## Shear modulus and Debye temperature across crystals of space group Cmcm that contain oxygen

For 12 crystals of space group Cmcm that contain oxygen, shear modulus and Debye temperature were calculated with PBEsol, using the unnamed code. The results are tabulated below.

| crystal | shear modulus (GPa) | elastic Debye temperature (K) |
|---|---|---|
| Ti2AlO5 | 81 | 685.3 |
| ZrAl2O5 | 78 | 642.9 |
| WO3 | 70 | 441.3 |
| MgZr2O5 | 60 | 515.8 |
| BaSr2O3 | 40 | 338.7 |
| MgVO3 | 35 | 477.9 |
| CaSeO4 | 27 | 377.4 |
| SrBiIO2 | 23 | 216.7 |
| SrBiBrO2 | 22 | 220.1 |
| SrBiClO2 | 16 | 202.4 |
| K2CrO4 | 13 | 285.4 |
| Cs2PbO3 | 10 | 149.3 |

In most pairs of crystals, the one with the higher shear modulus also has the higher Debye temperature. Compare SrBiIO2 and K2CrO4: shear modulus is 23 GPa and 13 GPa, Debye temperature is 216.7 K and 285.4 K. So SrBiIO2 has the higher shear modulus but the lower Debye temperature. In the series SrBiClO2 16 GPa, SrBiBrO2 22 GPa, SrBiIO2 23 GPa, each step down the group gives a higher value of shear modulus. Mean shear modulus: 20 GPa for the 3 crystals that contain bismuth, 46 GPa for the rest.